# Table of layer spacing, electron affinity and band gap for sheets that contain chlorine

None of the numbers below were measured. The layer spacing, electron affinity and band gap of these 8 sheets that contain chlorine were calculated with rVV10 in the unnamed code.

| crystal | form | layer spacing (Å) | electron affinity (eV) | band gap (eV) |
|---|---|---|---|---|
| MnCl3 | 2 layers | 5.7891 | 6.23 | 0.39 |
| CrClO | 3 layers | 7.6913 | 5.10 | 0.77 |
| CoCl2 | 4 layers | 5.6958 | 6.08 | 0.51 |
| CaCl2O4 | 2 layers | 6.1681 | 2.50 | 2.42 |
| TiGaCl6 | 2 layers | 5.7510 | 5.37 | 0.30 |
| CdNiCl4 | 2 layers | 5.7040 | 5.77 | 1.39 |
| MgCl2 | 3 layers | 5.8027 | 2.75 | 5.39 |
| MnZnCl4 | 2 layers | 5.7936 | 4.74 | 1.67 |

No crystal in the table exceeds the electron affinity of MnCl3, at 6.23 eV, and none falls below that of CaCl2O4, at 2.50 eV. Here electron affinity and band gap pull in opposite directions. Where the electron affinity is larger, the band gap is usually smaller. CoCl2 and TiGaCl6 go against this trend. CoCl2 has the larger electron affinity (6.08 eV against 5.37 eV), yet its band gap is larger, at 0.51 eV against 0.30 eV.